This table collects 6 crystals of space group P4_2/mnm together with their band gap and net spin moment per atom. The values come from calculations with PBE, run in CP2K 2026.2. Keep in mind that the structures were first relaxed with PBEsol, and only then were the values calculated with another method. The mean atomic mass in the table is not a result of the calculations. It follows directly from the chemical formula. One thing to know about PBE: its band gaps are usually too small compared with measurements.

| crystal | band gap (eV) | mean atomic mass (u) | net moment per atom (μB) |
|---|---|---|---|
| VO2 | 0.000 | 27.65 | 0.3 |
| CrO2 | 0.000 | 28.00 | 0.7 |
| CoF2 | 0.713 | 32.31 | 0.0 |
| Nb2NiO6 | 0.975 | 37.83 | 0.2 |
| MoO2 | 0.000 | 42.65 | 0.0 |
| Ta2MnO6 | 1.039 | 56.98 | 0.6 |

If you compare the mean atomic mass with the net spin moment per atom, no clear pattern shows up in this table. The mean atomic mass is almost equal for VO2 (27.65 u) and CrO2 (28.00 u). Their net spin moment per atom, however, differs clearly, with 0.3 μB for VO2 and 0.7 μB for CrO2.